Point defects in crystals that contain lead: maximum shift of a host atom and outward shift of the neighbours

Using the unnamed code with PBEsol, the maximum shift of a host atom and outward shift of the neighbours were calculated for 15 point defects in crystals that contain lead, and the results are collected below.

```
crystal,crystal structure,defect,max. shift of a host atom (Å),mean outward shift of neighbours (Å)
Pb4TeS3,Amm2,"Pb-on-Te antisite, cell of 32 atoms",0.1,-0.011
PbS,rock salt,"Pb vacancy, cell of 31 atoms",0.1,0.055
Pb2SeS,P2/m,"S vacancy (site 1 of 2), cell of 23 atoms",0.1,-0.051
LaPb3,P4/mmm,"La vacancy, +1% biaxial strain in the (001) plane, cell of 31 atoms",0.1,-0.110
SnPb6Se6S,R3m,"Se vacancy (site 2 of 6), cell of 41 atoms",0.1,-0.115
PbTiO3,P4mm,"O vacancy (next to 2 Ti), +2% biaxial strain in the (001) plane, cell of 39 atoms",0.2,0.170
MgSn2Pb2Se5,Imm2,"Sn vacancy (site 2 of 2), cell of 29 atoms",0.2,0.090
ZrTi2Pb3O9,Pmm2,"O vacancy (site 2 of 6), cell of 29 atoms",0.2,0.083
CuPbAsO4,P-1,"O vacancy (site 1 of 4), cell of 27 atoms",0.2,-0.233
TaAlPb2O6,Pmm2,"O vacancy (site 4 of 5), cell of 39 atoms",0.2,0.062
BaNb2PbO6,P4/mmm,"Ba vacancy, cell of 39 atoms",0.3,0.051
ZrTiPb2O6,Cm,"O vacancy (next to 2 Zr), cell of 29 atoms",0.4,0.101
Ag5Pb2O6,P-31m,"Pb-on-Ag antisite (3-fold site), cell of 26 atoms",0.5,-0.040
Ba2ScPbO6,Fm-3m,"Sc-on-Ba antisite, cell of 30 atoms",1.0,-0.082
Si5Ge5Pb2,P3m1,"Ge vacancy (site 3 of 5), cell of 35 atoms",1.1,-0.480
```

In terms of outward shift of the neighbours, the O vacancy in PbTiO3 (0.170 Å) and the Ge vacancy in Si5Ge5Pb2 (-0.480 Å) mark the two ends of the range. Comparing outward shift of the neighbours with maximum shift of a host atom across the table reveals no clear trend.